For each of 14 films that contain lutetium, mean nearest-neighbour distance and surface energy are given. These were obtained with PET-OMAD-S, run in UPET 0.3.1.

```
crystal,crystal structure,film,mean nearest-neighbour distance (Å),surface energy (J/m²)
LuF3(10-10),P-3m1,13.4 Å,2.18,0.312
BaLu2Zr(11-20),P-6m2,3.5 Å,3.23,0.933
LuYBiAs(11-20),R3m,8.4 Å,2.82,0.988
LuScAlN3(010),Imm2,4.5 Å,2.09,0.907
LuOs2Si2(100),I4/mmm,4.1 Å,2.50,2.321
LuBi(001),rock salt,15.5 Å,3.05,0.338
LuScBiSb(11-20),R3m,6.4 Å,2.90,0.980
LuNbO4(110),I4_1/amd,7.6 Å,1.90,0.428
LuScPt2Bi2(11-20),R3m,7.0 Å,2.74,1.101
LuYPCl(11-20),R3m,7.8 Å,2.65,0.931
LuRu2Si2(100),I4/mmm,6.2 Å,2.47,2.337
KLuS2(11-20),R-3m,8.0 Å,2.69,0.566
CsLuS2(11-20),P6_3/mmc,3.9 Å,2.78,0.288
Lu2AlGaB8(010),Amm2,4.6 Å,1.94,2.430
```

The surface energy ranges from 0.288 J/m² for CsLuS2(11-20) to 2.430 J/m² for Lu2AlGaB8(010). In this table, the mean nearest-neighbour distance does not follow the surface energy in any clear way.